This entry collects 6 crystals of space group C2/m that contain tin. For each one I list the Young's modulus, density and volume per atom, calculated in UPET at the PET-OMat-S level.

```
crystal,Young's modulus (GPa),density (g/cm³),volume per atom (Å³)
Zr2TiSnS8,62,3.6,23.206
CoNi2Sn2S2,99,6.9,16.324
In2Ni3Sn2,105,8.4,18.192
Zr5SnN6,229,7.1,12.808
Hf5SnN6,237,12.2,12.379
Ti5SnN6,278,6.0,10.180
```

Of all rows, Ti5SnN6 shows the highest Young's modulus, at 278 GPa. The lowest Young's modulus belongs to Zr2TiSnS8, at 62 GPa. As a rough rule, a higher Young's modulus comes with a smaller volume per atom in these crystals. Compare In2Ni3Sn2 and CoNi2Sn2S2. The Young's modulus of In2Ni3Sn2 is higher (105 GPa against 99 GPa), and still its volume per atom is larger (18.192 Å³ against 16.324 Å³).